Below are 6 crystals of space group R-3m that contain chlorine with their minimum direct gaps. The values come from HSE06@PBE calculations run in GPAW. The structures come from an earlier relaxation with PBEsol. The mean atomic mass comes from the formula alone, not from the calculations.

```
crystal     mean atomic mass (u)  minimum direct gap (eV)
K4TaAlCl12                    44                      2.9
CsLuCl4                       75                      6.5
Na2HCl                        21                      5.2
K4TaGaCl12                    46                      3.0
BaCdCl2F2                     60                      5.4
K4TaInCl12                    49                      3.3
```

There is a broad trend in the table. A larger minimum direct gap tends to go with a higher mean atomic mass, though not in every case. Not every crystal fits. Na2HCl has the larger minimum direct gap (5.2 eV, against 3.0 eV for K4TaGaCl12) but the lower mean atomic mass (21 u, against 46 u). Among these crystals, CsLuCl4 has the largest minimum direct gap (6.5 eV) and K4TaAlCl12 the smallest minimum direct gap (2.9 eV).